The table below gives the elastic constant C13, elastic constant C11, shear modulus and elastic constant C12 for 17 crystals of space group R3m that contain sulfur. All values were obtained from MACE-MPA-0+D3(BJ) calculations carried out in MACE.

```
crystal      C13 (GPa)  C11 (GPa)  shear modulus (GPa)  C12 (GPa)
Zn3Be2Se2S3         44     126.38                34.67       61.4
ZnBe3Te3S           40     109.81                33.42       37.6
Sn4SeS7             28      92.74                29.11       30.7
MgZn4S5             45     117.84                25.69       54.0
CdPbSeS             49      88.96                23.79       45.4
Ga4CdSb4S           30      90.67                22.35       38.7
Al2SeS              14     100.27                21.85       32.3
CuSiBiS             42      94.28                20.81       50.6
ScSb3Te5S           25      66.43                19.73       18.7
In4SeS3              8      78.75                19.55       28.1
ScBiTe2S            24      69.60                19.34       20.1
Sb3AsTe5S           33      74.29                18.34       27.5
In2SeS               8      73.61                15.44       28.3
MgCdSeS             36      77.91                13.53       44.1
Cd3Hg2SeS4          40      76.52                12.15       45.0
In4TeSe2S           10      56.08                11.73       20.2
CdHgSeS             38      69.09                10.48       41.8
```

The mean elastic constant C13 is 9 GPa among the 3 crystals that contain indium and 35 GPa among the remaining ones. In general, the elastic constant C12 increases with the elastic constant C13, so that a higher elastic constant C13 mostly goes along with a higher elastic constant C12. For ScSb3Te5S and In2SeS the trend is reversed: ScSb3Te5S has the higher elastic constant C13 of the two (25 GPa against 8 GPa), while its elastic constant C12 is lower (18.7 GPa against 28.3 GPa). Sb3AsTe5S and Al2SeS provide another counterexample, since Sb3AsTe5S combines the higher elastic constant C13 of the two (33 GPa vs. 14 GPa) with an elastic constant C12 that is lower than that of Al2SeS (27.5 GPa vs. 32.3 GPa).